# Effective hole mass and minimum direct gap of crystals of three elements

For this table I ran VASP with SCAN on 19 crystals of three elements and took their effective hole mass and minimum direct gap from the output. All structures had been relaxed with r2SCAN first, and I used them as they were.

```
crystal           hole mass (mₑ)  minimum direct gap (eV)
YAlN2 (P4/nmm)               0.4                     0.77
ScInN2 (P4/nmm)              0.5                     1.02
TaSeN (C2/m)                 0.8                     1.03
AlBP2 (P3m1)                 0.4                     1.28
Zn2TeSe (Pm)                 0.2                     1.34
Cs2SnAs2 (Ibam)              1.0                     1.46
TiSiC2 (P3m1)                0.7                     1.65
LuInO3 (R-3c)                0.8                     1.86
Al5As3P2 (I-4m2)             0.3                     1.91
Li2PtCl6 (Fm-3m)             2.1                     1.95
YSbO4 (I4_1/amd)             1.8                     3.05
HfSi5N8 (Pm)                 1.2                     3.47
Si5SnN8 (Pm)                 1.2                     3.64
TiSiO4 (P-3m1)               1.2                     3.69
Ca2HfO4 (Pbam)               1.5                     4.30
Sc2Si2O7 (Fd-3m)             1.4                     4.39
LuYO3 (P3m1)                 1.0                     4.69
TiSi2O6 (C222)               2.1                     4.75
ZrHf3O8 (P1)                 1.9                     4.84
```

I averaged the effective hole mass separately: 0.4 mₑ for the 3 crystals that contain aluminium, and 1.2 mₑ for the rest. I see a general trend: a larger effective hole mass usually comes with a larger minimum direct gap. Compare Li2PtCl6 with LuYO3. The effective hole mass of Li2PtCl6 is 2.1 mₑ, that of LuYO3 1.0 mₑ, but the minimum direct gap of Li2PtCl6, 1.95 eV, is smaller than that of LuYO3, 4.69 eV. A further case is TaSeN compared with Al5As3P2. With 0.8 mₑ against 0.3 mₑ, TaSeN has a larger effective hole mass, though its minimum direct gap is smaller, at 1.03 eV for TaSeN and 1.91 eV for Al5As3P2.